### Results for crystals of two elements: Young's modulus and density

The table lists the Young's modulus and density of 7 crystals of two elements, as calculated at the LDA+SOC level with the unnamed plane-wave code.

| crystal | structure | Young's modulus (GPa) | density (g/cm³) |
|---|---|---|---|
| Y2S3 | P-3m1 | 56 | 4.14 |
| Y2Se3 | P-3m1 | 45 | 5.50 |
| PtPb2 | fluorite | 54 | 13.90 |
| ThAl2 | P6/mmm | 157 | 7.10 |
| TaPd | P4/nmm | 191 | 15.17 |
| TaPd | R-3m | 203 | 15.29 |
| Y2O3 | P-3m1 | 156 | 5.82 |

Crystals with a higher density tend to have a higher Young's modulus as well. Not every pair fits. For PtPb2 the density is 13.90 g/cm³ and the Young's modulus is 54 GPa. For Y2O3 they are 5.82 g/cm³ and 156 GPa. The Young's modulus of PtPb2 is lower, although its density is higher. The 3 crystals that contain yttrium have a mean Young's modulus of 86 GPa, while the mean for the others is 151 GPa. A continuous decrease of the Young's modulus is found in the series Y2O3 156 GPa, Y2S3 56 GPa, Y2Se3 45 GPa, where one element is successively replaced by the one below it in the same group. Among the crystals listed, the Young's modulus is highest for TaPd (R-3m), at 203 GPa, and lowest for Y2Se3, at 45 GPa.